Below are band gap, formation energy, density and mean nearest-neighbour distance of 10 crystals of space group P-3m1, calculated with PW91 using SIESTA.

| crystal | band gap (eV) | formation energy (eV/atom) | density (g/cm³) | mean nearest-neighbour distance (Å) |
|---|---|---|---|---|
| Lu2O3 | 3.69 | −3.58 | 10.13 | 2.24 |
| KAgCl2 | 2.75 | −1.33 | 3.42 | 2.92 |
| CsAgCl2 | 2.73 | −1.33 | 4.26 | 3.01 |
| RbAgCl2 | 2.66 | −1.32 | 3.88 | 2.96 |
| CaMg2Bi2 | 0.45 | −0.59 | 5.44 | 3.04 |
| Al3Ni2 | 0.00 | −0.61 | 4.74 | 2.45 |
| SrCd2Si2 | 0.00 | −0.05 | 4.75 | 2.80 |
| SrAl2Si2 | 0.00 | −0.36 | 2.87 | 2.67 |
| Sc9In2SnB3 | 0.00 | −0.52 | 4.27 | 2.53 |
| Cs2SrSiO4 | 0.00 | −1.64 | 5.14 | 2.42 |

Crystals with a higher formation energy mostly have a smaller band gap. Compare RbAgCl2 and Cs2SrSiO4: the formation energy of RbAgCl2 is higher (−1.32 eV/atom against −1.64 eV/atom), while its band gap is larger (2.66 eV against 0.00 eV).